Density and volume per atom of crystals that contain copper

The table gives the density and volume per atom calculated for 19 crystals that contain copper. The calculations were performed with MACE 0.3.16 at the MACE-MPA-0 level. The mean atomic mass was obtained from the formula and not from the calculations. Whether all of these crystals can actually be prepared is not shown by calculations of this type, and some of them exist only as theoretical structures.

```
crystal       structure  density (g/cm³)  mean atomic mass (u)  volume per atom (Å³)
Li4NbCu3O8         C2/m            4.562                 27.46                 9.994
CoCuRh4O8         F-43m            6.893                 47.29                11.394
LiAl4Cu3O8           C2            3.825                 27.09                11.761
Zn2CuAs2O8          P-1            4.702                 36.32                12.827
KLi2CuO2           I4mm            3.031                 24.75                13.562
AlCuPt             Imma           11.558                 95.20                13.678
CuIr2            I4/mmm           17.983                149.33                13.789
CdCuO2              R3m            6.064                 51.99                14.236
Ta3Cu4           I4/mmm           12.848                113.86                14.716
InCu2            P6/mmm            8.680                 80.64                15.427
BaCu2O2        I4_1/amd            5.832                 59.28                16.880
CuAu2Ge3          P-3m1            9.911                112.56                18.859
LaMnCu             Imma            7.531                 85.80                18.918
LaInCu2Te2O2       P4mm            7.039                 83.50                19.698
In3Cu            P4/mmm            7.511                102.00                22.552
FeCu2SnSe4         Fmm2            5.437                 77.19                23.576
GaInCu2Se4         Aem2            5.392                 78.44                24.158
CsCuO              Cmcm            4.455                 70.82                26.398
ZnCu2GeTe4          I-4            5.676                 96.94                28.357
```

The highest density in the table is found for CuIr2 (17.983 g/cm³), and the lowest for KLi2CuO2 (3.031 g/cm³). A tendency for the mean atomic mass to be higher in crystals whose density is higher can be seen in the table. Contrary to this tendency, CoCuRh4O8 has a higher density than GaInCu2Se4 (6.893 g/cm³ against 5.392 g/cm³), while its mean atomic mass is lower (47.29 u against 78.44 u). The smaller density of GaInCu2Se4 relative to CoCuRh4O8 is caused by the volume per atom alone: 24.158 Å³ for GaInCu2Se4 against 11.394 Å³ for CoCuRh4O8. This more than offsets the heavier atoms of GaInCu2Se4, given that the density is obtained by dividing the mean atomic mass by the volume per atom.